Calculated values of the density and formation energy for 9 crystals that contain germanium are summarized below. The calculations used TPSS as implemented in VASP.

| crystal | density (g/cm³) | formation energy (eV/atom) |
|---|---|---|
| Ge3C5 (Cm) | 5.4 | 0.71 |
| TiMoGe (P3m1) | 7.3 | -0.04 |
| GeSe (rock salt) | 5.8 | -0.26 |
| TiTaSi2Ge2 (F222) | 8.0 | -0.46 |
| TlGeI3 (cubic perovskite) | 5.5 | -0.48 |
| TiNbSi2Ge2 (F222) | 6.3 | -0.52 |
| Pt2SiGe (Pmc2_1) | 12.9 | -0.54 |
| GeO2 (Pbca) | 5.9 | -1.69 |
| SiGeO4 (P-42_1m) | 5.2 | -2.20 |

Within this table, the formation energy and the density show no clear relation. Averaged over the 4 crystals that contain silicon, the density is 8.1 g/cm³. For the remaining crystals, the average is 6.0 g/cm³.